### Crystals of space group I4mm: band gaps

The values below are calculated, not measured. They give the band gaps of 7 crystals of space group I4mm, from PBEsol runs in the unnamed plane-wave code. The mean atomic mass comes from the formula alone, not from the calculations.

```
crystal	mean atomic mass (u)	band gap (eV)
Al	27	0.00
SrLaAlO4	45	3.01
CaSe	60	1.88
NiSi	43	0.00
BaTe	132	1.49
Sn3Se	109	0.00
MgS	28	2.73
```

The mean atomic mass does not follow the band gap in any clear way here. The band gaps here come from PBEsol. They are usually smaller than measured ones.